For 9 crystals that contain antimony, we calculated the elastic constant C44 and maximum zone-centre phonon frequency without LO shift with MACE-MPA-0+D3(BJ), using MACE. The results are collected in the table below.

```
crystal	structure	C44 (GPa)	max. phonon at Γ, no LO shift (cm⁻¹)
B6Sb5N	P31m	40	642.98
GaSb	zinc blende	38	209.60
Ga5SbAs2P2	R3m	32	367.65
Al5SbAs2P2	R3m	31	456.72
Sb2Te2S	R3m	28	220.99
InSb	zinc blende	26	180.31
BiSb3Te5Se	R3m	25	181.18
In5SbAs2P2	R3m	17	317.96
BiSbI6	R3	7	159.03
```

A higher maximum zone-centre phonon frequency without LO shift is mostly accompanied by a higher elastic constant C44 in this set, though not in every case. An example that departs from the trend is Al5SbAs2P2. Its maximum zone-centre phonon frequency without LO shift of 456.72 cm⁻¹ lies above the 209.60 cm⁻¹ of GaSb, yet its elastic constant C44 is lower: 31 GPa against 38 GPa.